For 8 point defects in crystals that contain indium, the table gives the change in volume per atom and distance to the site's neighbours as obtained from PBEsol calculations carried out with VASP 6.6.1.

```
crystal      crystal structure                                            defect  change in volume (%)  mean distance to neighbours (Å)
GaIn2N3                   P3m1                        Hg-doped, cell of 24 atoms                   0.4                             2.24
GaIn2P3                   P3m1                                          16.7% Si                   1.3                             2.51
GaIn5N6                   P3m1                        Mg-doped, cell of 36 atoms                  −1.0                             2.08
In5AsP4                    R3m                        Si-doped, cell of 40 atoms                   0.3                             2.55
Al2In2SbAs3                R3m                        Pb-doped, cell of 32 atoms                   2.4                             2.83
In5SbAs4                    Cm                                            20% Pb                   4.7                             2.80
ScInN2                    R-3m  25% Zr, +1.2% biaxial strain in the (0001) plane                   1.3                             2.26
GaInAsP                   P3m1                                          12.5% Sn                   1.2                             2.62
```

The distance to the site's neighbours and the change in volume per atom go roughly hand in hand: a larger distance to the site's neighbours usually comes with a larger change in volume per atom. Si-doped In5AsP4 and ScInN2 with 25% Zr go against this trend. Si-doped In5AsP4 has the larger distance to the site's neighbours of the two (2.55 Å against 2.26 Å), yet its change in volume per atom, 0.3 %, is smaller than that of ScInN2 with 25% Zr, 1.3 %. The largest distance to the site's neighbours in the table belongs to Pb-doped Al2In2SbAs3 (2.83 Å), the smallest to Mg-doped GaIn5N6 (2.08 Å). The mean distance to the site's neighbours is 2.19 Å for the 3 crystals that contain nitrogen and 2.66 Å for all other crystals in the table.